### Worked example: minimum direct gap, mean nearest-neighbour distance and formation energy of crystals that contain oxygen

The values in the table are not measured but calculated: minimum direct gap, mean nearest-neighbour distance and formation energy for 9 crystals that contain oxygen, obtained with r2SCAN in VASP. Unlike the other columns, the mean atomic mass comes straight from the formula and not from the calculations.

\begin{tabular}{lrrrr}
\hline
crystal & mean atomic mass (u) & minimum direct gap (eV) & mean nearest-neighbour distance (Å) & formation energy (eV/atom) \\
\hline
Ba2ZrTiO6 (P4mm) & 50.97 & 2.840 & 2.152 & -3.5148 \\
WMoO6 (Cmm2) & 46.97 & 1.457 & 1.774 & -2.2052 \\
BaSr2Sn3O9 (P4/mmm) & 54.18 & 2.670 & 2.207 & -2.4871 \\
HfTiGeO6 (Imm2) & 43.89 & 1.158 & 2.030 & -2.6379 \\
Zr2HfSiO8 (Pmmm) & 43.08 & 2.180 & 1.968 & -3.3796 \\
MgGe2O5 (P-1) & 31.20 & 3.463 & 1.817 & -2.1621 \\
Ba3Zr2TiO9 (P4/mmm) & 52.42 & 2.391 & 2.210 & -3.5728 \\
BaSrHfPbO6 (F-43m) & 70.66 & 3.002 & 2.244 & -2.8194 \\
YScGa2O6 (P-3m1) & 36.93 & 3.585 & 1.985 & -2.9867 \\
\hline
\end{tabular}

Knowing the minimum direct gap of a crystal here tells us little about its mean atomic mass. Of the crystals in the table, YScGa2O6 has the largest minimum direct gap, 3.585 eV, and HfTiGeO6 the smallest, 1.158 eV.